Crystals of space group P-3m1 and their longitudinal speed of sound, bulk modulus and formation energy

The table holds 10 crystals of space group P-3m1. It lists their longitudinal speed of sound, bulk modulus and formation energy. UPET 0.3.1 was used to compute these with PET-OMat-S.

| crystal | longitudinal speed of sound (km/s) | bulk modulus (GPa) | formation energy (eV/atom) |
|---|---|---|---|
| HfPdTe4 | 2.3 | 23.3 | −0.5534 |
| Nb2InAsS4 | 4.5 | 70.2 | −0.7579 |
| Nb2BiAsS4 | 4.7 | 91.3 | −0.7238 |
| ZrTa2N3 | 5.7 | 290.5 | −1.2226 |
| HfNbAlC | 5.8 | 143.9 | −0.6258 |
| TiNb3Al2Ru6 | 6.2 | 216.6 | −0.5631 |
| Hf2NbCN2 | 6.3 | 255.2 | −1.2949 |
| Hf2TiCrN4 | 6.4 | 226.8 | −1.2098 |
| Ti2CrN3 | 8.6 | 237.4 | −1.3350 |
| V7WN8 | 9.2 | 325.5 | −1.0063 |

Of all crystals here, V7WN8 has the highest bulk modulus. Its value is 325.5 GPa. The lowest bulk modulus is that of HfPdTe4, at 23.3 GPa. The longitudinal speed of sound mostly grows with the bulk modulus. A few crystals may break this pattern. Compare ZrTa2N3 with Hf2TiCrN4. The bulk modulus is higher for ZrTa2N3, at 290.5 GPa against 226.8 GPa. The longitudinal speed of sound of ZrTa2N3, 5.7 km/s, is nevertheless lower than that of Hf2TiCrN4, 6.4 km/s. The mean bulk modulus is 267.1 GPa for the 5 crystals that contain nitrogen. It is 109.1 GPa for the others.